### Band gap and ionisation energy of films with (100) faces

This entry collects 11 films with (100) faces. For each one I list the band gap and ionisation energy, calculated in SIESTA 5.4.2 at the PBE level. All geometries come from an earlier relaxation with PBEsol.

| crystal | crystal structure | film | band gap (eV) | ionisation energy (eV) |
|---|---|---|---|---|
| ZnCd2S3(100) | C2 | 6.0 Å | 2.265 | 5.9 |
| BaSrHf2O6(100) | I-42m | 11.6 Å | 3.775 | 5.5 |
| ZrO2(100) | – | 8 Å, O at the surface | 3.573 | 7.1 |
| NaMgF3(100) | Pnma | 11.0 Å | 5.974 | 7.8 |
| TiWO5(100) | Pmn2_1 | 5.7 Å | 1.600 | 6.8 |
| CsCNO(100) | Pnma | 7.8 Å | 4.862 | 5.5 |
| Si2Ge3Sn(100) | I-4m2 | 4.0 Å, H-capped | 1.529 | 4.6 |
| Sc2InN3(100) | C2/m | 6.8 Å | 0.710 | 3.9 |
| MgHg2Te2S(100) | Imm2 | 6.7 Å | 0.938 | 4.9 |
| YSc2InN4(100) | I-4m2 | 11.6 Å | 1.016 | 3.4 |
| MgZn4O5(100) | I-4 | 3.6 Å | 1.542 | 6.2 |

Crystals with a larger band gap mostly have a higher ionisation energy as well, though not in every case. I note CsCNO(100) as an exception. Against TiWO5(100), it has the larger band gap (4.862 eV against 1.600 eV), while its ionisation energy is lower (5.5 eV against 6.8 eV). NaMgF3(100) has the highest ionisation energy in the table (7.8 eV), and YSc2InN4(100) has the lowest ionisation energy (3.4 eV).